# The electron affinity, band gap and ionisation energy of films that contain strontium

Here we report calculated electron affinity, band gap and ionisation energy for 7 films that contain strontium. All values come from LDA calculations run in GPAW.

<table>
<tr><th>crystal</th><th>crystal structure</th><th>film</th><th>electron affinity (eV)</th><th>band gap (eV)</th><th>ionisation energy (eV)</th></tr>
<tr><td>Sr2CaF6(11-20)</td><td>P-3m1</td><td>5.9 Å</td><td>1.1</td><td>5.488</td><td>6.62</td></tr>
<tr><td>SrF2(110)</td><td>fluorite</td><td>6.0 Å</td><td>1.1</td><td>5.464</td><td>6.58</td></tr>
<tr><td>SrTiO3(100)</td><td>I4/mcm</td><td>5.4 Å</td><td>2.6</td><td>3.243</td><td>5.82</td></tr>
<tr><td>SrS(001)</td><td>rock salt</td><td>14.8 Å</td><td>2.5</td><td>2.206</td><td>4.75</td></tr>
<tr><td>BaSrCuO3(010)</td><td>Imm2</td><td>8.0 Å</td><td>2.9</td><td>0.707</td><td>3.62</td></tr>
<tr><td>SrO(110)</td><td>rock salt</td><td>3.6 Å</td><td>1.6</td><td>1.920</td><td>3.50</td></tr>
<tr><td>BaSrCuBrO2(11-20)</td><td>R3m</td><td>4.1 Å</td><td>1.8</td><td>1.556</td><td>3.31</td></tr>
</table>

Sr2CaF6(11-20) has the largest band gap in the table, at 5.488 eV, and BaSrCuO3(010) has the smallest band gap, at 0.707 eV. Crystals with a higher ionisation energy mostly show a larger band gap too, although not every pair need follow this. BaSrCuO3(010) and SrO(110) run against this pattern. BaSrCuO3(010) has the higher ionisation energy (3.62 eV vs. 3.50 eV), and still its band gap, 0.707 eV, is smaller than the 1.920 eV found for SrO(110). Averaged over the 4 crystals that contain oxygen, the band gap is 1.857 eV. For the remaining crystals it is 4.386 eV.